## Mean nearest-neighbour distance and minimum direct gap of films that contain phosphorus from calculation

We calculated the mean nearest-neighbour distance and minimum direct gap of 15 films that contain phosphorus with PBE, using Quantum ESPRESSO, and collect the results in the table below.

```json
[
  {"crystal": "BaCuP(11-20)", "crystal structure": "P6_3/mmc", "film": "6.3 Å", "mean nearest-neighbour distance (Å)": 2.59, "minimum direct gap (eV)": 0.46},
  {"crystal": "AlInP2(11-20)", "crystal structure": "R3m", "film": "6.1 Å", "mean nearest-neighbour distance (Å)": 2.40, "minimum direct gap (eV)": 0.68},
  {"crystal": "In5As2P3(100)", "crystal structure": "I-4m2", "film": "6.4 Å", "mean nearest-neighbour distance (Å)": 2.60, "minimum direct gap (eV)": 0.94},
  {"crystal": "InBP2(11-20)", "crystal structure": "P3m1", "film": "7.3 Å", "mean nearest-neighbour distance (Å)": 2.10, "minimum direct gap (eV)": 1.01},
  {"crystal": "Al5SbAs3P(010)", "crystal structure": "Imm2", "film": "8.2 Å", "mean nearest-neighbour distance (Å)": 2.45, "minimum direct gap (eV)": 1.16},
  {"crystal": "Al4AsP3(11-20)", "crystal structure": "R3m", "film": "9.8 Å", "mean nearest-neighbour distance (Å)": 2.37, "minimum direct gap (eV)": 1.18},
  {"crystal": "K3GaP2(110)", "crystal structure": "C2/c", "film": "21.8 Å", "mean nearest-neighbour distance (Å)": 2.73, "minimum direct gap (eV)": 1.20},
  {"crystal": "Al2GaInP4(010)", "crystal structure": "Cm", "film": "9.9 Å", "mean nearest-neighbour distance (Å)": 2.38, "minimum direct gap (eV)": 1.39},
  {"crystal": "CdSnP2(11-20)", "crystal structure": "R3m", "film": "4.2 Å", "mean nearest-neighbour distance (Å)": 2.48, "minimum direct gap (eV)": 1.43},
  {"crystal": "Al5As4P(11-20)", "crystal structure": "R3m", "film": "8.0 Å", "mean nearest-neighbour distance (Å)": 2.43, "minimum direct gap (eV)": 1.47},
  {"crystal": "In4AsP2N(11-20)", "crystal structure": "R3m", "film": "4.1 Å", "mean nearest-neighbour distance (Å)": 2.37, "minimum direct gap (eV)": 1.50},
  {"crystal": "In2AsP(11-20)", "crystal structure": "R3m", "film": "4.3 Å", "mean nearest-neighbour distance (Å)": 2.55, "minimum direct gap (eV)": 1.67},
  {"crystal": "GaIn2As2P(11-20)", "crystal structure": "P3m1", "film": "4.2 Å", "mean nearest-neighbour distance (Å)": 2.48, "minimum direct gap (eV)": 1.77},
  {"crystal": "Hg2PBr(11-20)", "crystal structure": "R3m", "film": "6.5 Å", "mean nearest-neighbour distance (Å)": 2.47, "minimum direct gap (eV)": 1.86},
  {"crystal": "Li3PSe2S2(110)", "crystal structure": "Fmm2", "film": "8.7 Å", "mean nearest-neighbour distance (Å)": 2.25, "minimum direct gap (eV)": 2.32}
]
```

The minimum direct gap does not follow the mean nearest-neighbour distance in any clear way across the table. With a mean nearest-neighbour distance of 2.73 Å, K3GaP2(110) stands at the upper end of the range, while InBP2(11-20), at 2.10 Å, marks the lower end.